Fluorine vacancies in crystals that contain fluorine compared by defect formation energy, maximum atomic spin moment and gap between filled and empty levels

This table holds calculated values of defect formation energy, maximum atomic spin moment and gap between filled and empty levels for 11 fluorine vacancies in crystals that contain fluorine. The calculations used PBEsol and were run in Quantum ESPRESSO.

| crystal | crystal structure | defect | defect formation energy (eV) | max. spin moment of an atom (μB) | gap between filled and empty levels (eV) |
|---|---|---|---|---|---|
| CsF | rock salt | F vacancy, cell of 31 atoms | 6.0 | 0.018 | 0.123 |
| AlTlF4 | I4/mcm | F vacancy (2-fold site), cell of 23 atoms | 6.6 | 0.024 | 0.000 |
| BaF2 | fluorite | F vacancy, cell of 23 atoms | 6.4 | 0.027 | 0.408 |
| AlF3 | Cmcm | F vacancy (site 1 of 4), cell of 23 atoms | 6.8 | 0.039 | 1.158 |
| Li4NF | I4_1/a | F vacancy, cell of 23 atoms | 6.2 | 0.040 | 0.000 |
| KBe2BO3F2 | R32 | F vacancy, cell of 35 atoms | 6.7 | 0.053 | 0.617 |
| K2TiF6 | P-3m1 | F vacancy, cell of 26 atoms | 5.2 | 0.341 | 0.000 |
| CsBrF4 | Immm | F vacancy (site 1 of 3), cell of 23 atoms | 2.6 | 0.344 | 0.951 |
| VF2 | rutile | F vacancy, +0.5% biaxial strain in the (001) plane, cell of 23 atoms | 5.6 | 2.274 | 0.000 |
| Mg3FeF8 | Cmmm | F vacancy (site 1 of 3), cell of 23 atoms | 5.9 | 3.328 | 0.072 |
| Li2MnF4 | Cmmm | F vacancy (4-fold site), cell of 27 atoms | 5.5 | 4.033 | 0.957 |

With gaps between filled and empty levels of 0.951 eV and 0.957 eV, the F vacancy in CsBrF4 and the F vacancy in Li2MnF4 are close in gap between filled and empty levels. Their defect formation energies differ clearly, at 2.6 eV and 5.5 eV. Knowing the gap between filled and empty levels of a crystal here says little about its defect formation energy.

All defects are treated as neutral. Their energies refer to exchange of atoms with the pure elements.